Let's look at 7 crystals of space group P-4m2 that contain boron. We use the unnamed code with PBE to calculate their band gap and density, and the table sums them up.

| crystal | band gap (eV) | density (g/cm³) |
|---|---|---|
| BaBCl3 | 1.83 | 2.09 |
| Al5BAs6 | 0.91 | 3.77 |
| B2BiSb | 0.63 | 7.47 |
| GaBAs2 | 0.44 | 5.19 |
| B2BiAs | 0.35 | 7.39 |
| B | 0.00 | 1.90 |
| Al3BAs2 | 0.00 | 2.81 |

If we plot density against band gap for these crystals, we get no clear pattern. PBE tends to overestimate volumes a little, and that pushes the densities slightly below measured values.